## Results for crystals that contain manganese: shear modulus and elastic constant C12

The table lists the shear modulus and elastic constant C12 of 17 crystals that contain manganese, calculated with SevenNet-l3i5 in SevenNet 0.13.0. These calculations say nothing about whether each crystal can be made, and some of them exist only on paper.

| crystal | shear modulus (GPa) | C12 (GPa) |
|---|---|---|
| MnZnO2 (P3m1) | 24.26 | 78.29 |
| VMn (CsCl type) | 48.92 | 202.58 |
| TiMnN2 (P6_3/mmc) | 89.43 | 206.04 |
| MnNiP2 (P-3m1) | 42.65 | 134.85 |
| MnFePd6 (Fm-3m) | 67.44 | 141.65 |
| Mn3GaCo3Sn (P4mm) | 74.30 | 111.14 |
| Mn3Zn2CdTe6 (P312) | 10.12 | 42.32 |
| ThMn2Ge2 (I4/mmm) | 41.52 | 96.18 |
| MnZn2Cu (P4/mmm) | 32.36 | 55.00 |
| HfMnO3 (R3c) | 69.55 | 137.71 |
| MnFe6Co (P4/mmm) | 60.51 | 23.89 |
| MnCoP (P-62m) | 68.79 | 121.40 |
| MnCrS2 (P4/mmm) | 34.89 | 64.99 |
| MnFeCo3Ni3 (P4mm) | 80.14 | 110.79 |
| BaMnCu2 (P4/mmm) | 28.00 | 32.02 |
| MnCdO2 (R-3m) | 44.65 | 84.76 |
| Mn2AlInCd2Cu2 (P4mm) | 25.89 | 68.46 |

TiMnN2 has the highest elastic constant C12, 206.04 GPa, while MnFe6Co has the lowest, 23.89 GPa. Where the shear modulus is higher, the elastic constant C12 is usually higher too. Compare MnFe6Co with MnZnO2: the shear modulus is 60.51 GPa against 24.26 GPa, while the elastic constant C12 is 23.89 GPa against 78.29 GPa, so MnFe6Co has the lower elastic constant C12 despite the higher shear modulus. Another case runs against the trend. MnFeCo3Ni3 has a higher shear modulus than VMn, 80.14 GPa against 48.92 GPa, but its elastic constant C12 of 110.79 GPa is lower than the 202.58 GPa of VMn. The 3 crystals that contain copper have a mean elastic constant C12 of 51.83 GPa, the others one of 111.19 GPa.